For 18 crystals that contain arsenic, the Poisson's ratio, estimated Vickers hardness and Debye temperature were calculated with MACE-MPA-0+D3(BJ) in MACE 0.3.16, and the results are collected below. The mean atomic mass in the table is not a result of the calculations but follows directly from the formula.

| crystal | mean atomic mass (u) | Poisson's ratio | estimated Vickers hardness (GPa) | elastic Debye temperature (K) |
|---|---|---|---|---|
| Al8AsP7 (Cm) | 32 | 0.3149 | 6.5 | 497 |
| Al3AsP2 (P3m1) | 36 | 0.3198 | 6.1 | 452 |
| Ga5AsP4 (Cm) | 55 | 0.2884 | 6.3 | 372 |
| Al6SbAs5 (P3m1) | 55 | 0.3268 | 5.0 | 340 |
| AlGa5As6 (C222) | 69 | 0.2935 | 5.5 | 316 |
| Ga4SbAs2P (P3m1) | 73 | 0.2939 | 5.0 | 295 |
| Al2Ga3InAs6 (C222) | 69 | 0.3136 | 4.7 | 294 |
| Al2In2As3P (Pmm2) | 67 | 0.3321 | 4.2 | 284 |
| Ga6SbAs5 (P3m1) | 76 | 0.3006 | 4.9 | 284 |
| Ga5InAs6 (P3m1) | 76 | 0.3080 | 4.6 | 277 |
| AlGa5Sb2As4 (P1) | 77 | 0.2952 | 4.6 | 277 |
| Ga2SbAs (Pmc2_1) | 84 | 0.2843 | 4.6 | 267 |
| Ga3SbAs2 (Pm) | 80 | 0.2942 | 4.4 | 267 |
| AlGa3In2As6 (C222) | 76 | 0.3212 | 4.0 | 260 |
| AlGa5Sb4As2 (C2) | 84 | 0.2908 | 4.2 | 256 |
| AlGaIn8As10 (Cm) | 88 | 0.3351 | 3.4 | 227 |
| Al3In3Sb4As2 (Cm) | 89 | 0.3244 | 3.2 | 224 |
| GaIn3Sb2As2 (P-4m2) | 101 | 0.3278 | 3.1 | 205 |

Of the crystals in the table, Al8AsP7 has the highest estimated Vickers hardness, at 6.5 GPa, while GaIn3Sb2As2 has the lowest, at 3.1 GPa. Crystals with a higher Debye temperature tend to have a higher estimated Vickers hardness as well. Not every pair fits, however. Compared with Ga2SbAs, Al2In2As3P has the higher Debye temperature, 284 K against 267 K, and still its estimated Vickers hardness of 4.2 GPa is lower than the 4.6 GPa of Ga2SbAs.